## Computed mean nearest-neighbour distance, effective electron mass and minimum direct gap for crystals of space group Pm

The table that follows reports the mean nearest-neighbour distance, effective electron mass and minimum direct gap of 6 crystals of space group Pm, each calculated with PBE in VASP 6.6.1.

```
crystal     mean nearest-neighbour distance (Å)  electron mass (mₑ)  minimum direct gap (eV)
V3Sb3N8                                    1.88                1.28                     0.77
V3B3N8                                     1.65                1.02                     0.80
AlGaSb2N4                                  1.97                0.85                     0.76
KNaH2Se2                                   1.99                0.32                     2.28
SiGe2Sn3N8                                 1.90                0.19                     0.84
Cd3PbSe2S2                                 2.63                0.18                     1.32
```

Of all the entries, Cd3PbSe2S2 reaches the largest mean nearest-neighbour distance, 2.63 Å, whereas V3B3N8 shows the smallest, 1.65 Å. In general, the effective electron mass is smaller where the mean nearest-neighbour distance is larger, although the trend is not strict. The trend does not hold for V3Sb3N8 and V3B3N8. Although the mean nearest-neighbour distance of V3Sb3N8, 1.88 Å, is larger than that of V3B3N8, 1.65 Å, its effective electron mass is larger, at 1.28 mₑ against 1.02 mₑ. With an almost equal mean nearest-neighbour distance, 1.88 Å for V3Sb3N8 and 1.90 Å for SiGe2Sn3N8, the two crystals still differ clearly in their effective electron mass: 1.28 mₑ against 0.19 mₑ.